## Calculated values of lattice parameter a, formation energy and density for crystals of the Cu3Au type that contain nickel

For 10 crystals of the Cu3Au type that contain nickel, the lattice parameter a, formation energy and density were calculated with SevenNet-l3i5 using SevenNet. The results are given in the table below. The mean atomic mass was not calculated but followed directly from the formula of each crystal.

| crystal | a (Å) | formation energy (eV/atom) | mean atomic mass (u) | density (g/cm³) |
|---|---|---|---|---|
| ZrNi3 | 3.747 | -0.44 | 67 | 8.439 |
| NiCu3 | 3.591 | 0.01 | 62 | 8.944 |
| NiIr3 | 3.792 | 0.02 | 159 | 19.348 |
| FeNi3 | 3.538 | -0.09 | 58 | 8.697 |
| TiNi3 | 3.606 | -0.48 | 56 | 7.928 |
| GaNi3 | 3.576 | -0.31 | 61 | 8.925 |
| Ni3Ir | 3.598 | 0.05 | 92 | 13.126 |
| Ni3Pd | 3.648 | 0.02 | 71 | 9.660 |
| MnNi3 | 3.561 | -0.10 | 58 | 8.495 |
| AlNi3 | 3.557 | -0.46 | 51 | 7.494 |

In most cases, a higher density was accompanied by a higher formation energy. The trend was broken by NiIr3 and Ni3Ir: although the density was higher for NiIr3 (19.348 g/cm³) than for Ni3Ir (13.126 g/cm³), the formation energy of NiIr3 was lower, at 0.02 eV/atom against 0.05 eV/atom. Among these crystals, the density reached its maximum of 19.348 g/cm³ for NiIr3 and its minimum of 7.494 g/cm³ for AlNi3.